# Calculated values of mean nearest-neighbour distance and density across crystals of space group Pnnm

We compute the mean nearest-neighbour distance and density of 6 crystals of space group Pnnm with SevenNet-l3i5+D3(BJ), using SevenNet 0.13.0, and collect the results in the table below. We derive the mean atomic mass from each formula, independently of the calculations.

| crystal | mean nearest-neighbour distance (Å) | mean atomic mass (u) | density (g/cm³) |
|---|---|---|---|
| Ga2SiO5 | 1.7399 | 31 | 4.331 |
| FeSe2 | 2.3388 | 71 | 7.340 |
| GaTeCl | 2.3561 | 78 | 4.437 |
| RuSe2 | 2.4386 | 86 | 7.914 |
| OsSe2 | 2.4432 | 116 | 10.548 |
| RuAs2 | 2.4489 | 84 | 8.311 |

The table spans density values between 4.331 g/cm³, for Ga2SiO5, and 10.548 g/cm³, for OsSe2. A larger mean nearest-neighbour distance mostly goes with a higher density in this set. Compared with FeSe2, GaTeCl has a larger mean nearest-neighbour distance (2.3561 Å against 2.3388 Å), yet a lower density (4.437 g/cm³ against 7.340 g/cm³), contrary to the trend. With almost equal mean nearest-neighbour distance, 2.4386 Å for RuSe2 and 2.4432 Å for OsSe2, the two crystals still differ clearly in density: 7.914 g/cm³ against 10.548 g/cm³. Averaged over the 3 crystals that contain selenium, the density is 8.601 g/cm³. The other crystals give a mean of 5.693 g/cm³.